Calculated band gap and effective hole mass of crystals that contain arsenic

Values of band gap and effective hole mass were computed with PBEsol in FLEUR for 14 crystals that contain arsenic. They are listed below. Structural relaxation had been carried out beforehand with r2SCAN. The mean atomic mass given in the table is obtained from the formula, not from the calculations.

| crystal | band gap (eV) | hole mass (mₑ) | mean atomic mass (u) |
|---|---|---|---|
| Li2ScAsS4 (C2/m) | 1.509 | 0.73 | 32.7 |
| SrCa2As2 (P-3m1) | 1.498 | 0.49 | 63.5 |
| Ba2TaAsO6 (Fm-3m) | 2.299 | 0.33 | 62.7 |
| Li9SbAs2 (Immm) | 0.918 | 0.32 | 27.8 |
| KSnAs (P6_3mc) | 0.344 | 0.31 | 77.6 |
| Al3AsP2 (P3m1) | 1.253 | 0.31 | 36.3 |
| Li9Sb2As (Immm) | 0.746 | 0.30 | 31.7 |
| NaLi2As (Heusler) | 1.060 | 0.27 | 27.9 |
| AlAs (zinc blende) | 1.344 | 0.23 | 51.0 |
| Al3SbAs2 (P3m1) | 0.659 | 0.22 | 58.8 |
| AlGaAsP (R3m) | 1.178 | 0.22 | 50.7 |
| Al2SbAs (P-4m2) | 0.621 | 0.18 | 62.7 |
| Al3GaSbAs3 (R3m) | 0.533 | 0.16 | 62.1 |
| GaAs (zinc blende) | 0.398 | 0.06 | 72.3 |

The effective hole mass is largest for Li2ScAsS4 (0.73 mₑ) and smallest for GaAs (0.06 mₑ). A larger effective hole mass usually goes together with a larger band gap in this table. KSnAs has a larger effective hole mass than AlGaAsP (0.31 mₑ against 0.22 mₑ), but its band gap is smaller (0.344 eV against 1.178 eV). The same kind of exception occurs for Li9SbAs2 and AlAs. Although Li9SbAs2 has the larger effective hole mass of the two (0.32 mₑ against 0.23 mₑ), its band gap is smaller: 0.918 eV against 1.344 eV. Separating the 3 crystals that contain gallium from the others gives mean effective hole masses of 0.15 mₑ and 0.34 mₑ, respectively.